# Point defects in crystals that contain oxygen, calculated change in volume per atom, maximum gap near the Fermi level and distance to the site's neighbours

We calculated the change in volume per atom, maximum gap near the Fermi level and distance to the site's neighbours of 12 point defects in crystals that contain oxygen with PBEsol, using Quantum ESPRESSO 7.5. The results are collected in the table.

\begin{tabular}{lrrrrr}
\hline
crystal & crystal structure & defect & change in volume (\%) & max. gap near the Fermi level (eV) & mean distance to neighbours (Å) \\
\hline
BaZrO3 & cubic perovskite & 16.7\% P & 11.35 & 0.795 & 2.59 \\
Na2TiMoO6 & R3 & Al-doped, cell of 40 atoms & -1.90 & 1.701 & 1.90 \\
Li2MnO2 & P-3m1 & 8.33\% N & -0.72 & 0.327 & 2.07 \\
NaScO2 & R-3m & 14.3\% Hf, +4.5\% biaxial strain in the (0001) plane & 0.38 & 4.117 & 2.14 \\
BaSrTi2O6 & I4mm & F-doped, cell of 30 atoms & 0.22 & 1.957 & 2.15 \\
NaRhO2 & R-3m & 25\% Ca & 1.40 & 1.111 & 2.36 \\
Sc2O3 & P-3m1 & 11.1\% N & 0.67 & 2.587 & 2.39 \\
SrTiO3 & cubic perovskite & 12.5\% V & -0.74 & 1.442 & 1.91 \\
SiO2 & P6\_322 & 8.33\% Sb & 2.62 & 3.269 & 1.99 \\
NbPO5 & P4/nmm & Ta-doped, cell of 28 atoms & -0.49 & 3.260 & 1.95 \\
ZnO & Imm2 & 6.25\% N, −4.5\% biaxial strain in the (110) plane & -0.11 & 0.520 & 1.90 \\
Cs3CuO & P6\_3/mmc & F-doped, cell of 30 atoms & 0.42 & 1.557 & 2.89 \\
\hline
\end{tabular}

Crystals with a larger distance to the site's neighbours mostly had a larger change in volume per atom as well, though not in every case. The trend did not hold for F-doped BaSrTi2O6 and SiO2 with 8.33% Sb: F-doped BaSrTi2O6 had the larger distance to the site's neighbours (2.15 Å, against 1.99 Å for SiO2 with 8.33% Sb), but its change in volume per atom, 0.22 %, was smaller than that of SiO2 with 8.33% Sb, 2.62 %. The trend also failed for Li2MnO2 with 8.33% N and ZnO with 6.25% N. Although Li2MnO2 with 8.33% N had a larger distance to the site's neighbours than ZnO with 6.25% N (2.07 Å vs. 1.90 Å), the change in volume per atom of Li2MnO2 with 8.33% N (−0.72 %) was smaller than that of ZnO with 6.25% N (−0.11 %).